The table lists 8 crystals that contain arsenic with their volume per atom, effective electron mass and effective hole mass. All values come from PBE calculations run in SIESTA 5.4.2.

```
crystal         structure  volume per atom (Å³)  electron mass (mₑ)  hole mass (mₑ)
Ga4As3P             P-43m                 23.36                0.03            0.08
Al3Ga2In3As6P2         Pm                 25.36                0.05            0.13
Al2SbAs             P-4m2                 27.14                0.11            0.17
GaB3As4             P-43m                 16.60                0.25            0.20
Li4AsF               R-3m                 13.65                0.31            0.36
Al4As3P              Amm2                 23.15                0.31            0.25
Al4AsP3              Amm2                 21.70                0.31            0.32
NbTl6AsSe8          P-43m                 33.01                0.40            1.06
```

In the table, NbTl6AsSe8 has the largest volume per atom. That value is 33.01 Å³. At the other end sits Li4AsF, with 13.65 Å³. Put the volume per atom next to the effective hole mass. No clear pattern shows up in this set.